## Computed values of mean nearest-neighbour distance and formation energy for crystals of space group R3m

For this report I calculated the mean nearest-neighbour distance and formation energy of 19 crystals of space group R3m with PET-OMat-S, using UPET 0.3.1, and the results are collected in the table.

| crystal | mean nearest-neighbour distance (Å) | formation energy (eV/atom) |
|---|---|---|
| GePbTeS | 2.85 | -0.29 |
| CuBiTe2 | 2.73 | 0.00 |
| Hg2AsCl | 2.67 | -0.23 |
| Sn4Se3S5 | 2.64 | -0.37 |
| In4SbAsP2 | 2.63 | -0.16 |
| Ni2Cu4Pt | 2.52 | 0.00 |
| AlSbAsP | 2.52 | -0.08 |
| Co2NiCu | 2.46 | 0.04 |
| Si12GeSn | 2.38 | 0.06 |
| Co2PtRuSi8 | 2.35 | -0.41 |
| Be2Cd3S5 | 2.29 | -0.67 |
| Sc4AlIn2N7 | 2.24 | -1.17 |
| AlIn4P2N3 | 2.21 | -0.07 |
| Ta3VWC5 | 2.19 | -0.42 |
| TaWN | 2.18 | -0.43 |
| Li3Ti2Ir3B | 2.17 | -0.37 |
| NbSiCN | 2.06 | -0.20 |
| AlCuNCl | 2.02 | -0.11 |
| Ta2Si3C5 | 1.96 | -0.05 |

Comparing the mean nearest-neighbour distance with the formation energy, I did not see a consistent pattern in these crystals.